### Crystals that contain platinum: maximum atomic spin moment and density of states near the Fermi level

The maximum atomic spin moment and density of states near the Fermi level in this table came from SCAN calculations run in VASP, one for each of the 9 crystals that contain platinum. The geometries came from an earlier relaxation with PBEsol.

```
crystal      structure  max. spin moment of an atom (μB)  DOS within 0.2 eV of the Fermi level (states/eV per atom)
VPt3            I4/mmm                              1.18                                                       0.77
MnFe2Ni2Pt3       Pmm2                              3.85                                                       0.50
Co2Pt2SnSb         R3m                              2.10                                                       0.44
Fe2CoNi2Pt3       Pmm2                              3.35                                                       0.41
NiPt              R-3m                              1.06                                                       0.39
Fe7Pt             Cmmm                              2.85                                                       0.71
Fe3Ni2Pt          Cmmm                              3.00                                                       0.54
Fe2Ni3Pt3         Pmm2                              3.37                                                       0.54
Fe2CoPt           Pmmm                              3.02                                                       0.68
```

Put side by side, density of states near the Fermi level and maximum atomic spin moment showed no clear relation for these crystals. When we split the table, the 5 crystals that contain nickel averaged a density of states near the Fermi level of 0.48 states/eV per atom and the rest one of 0.65 states/eV per atom.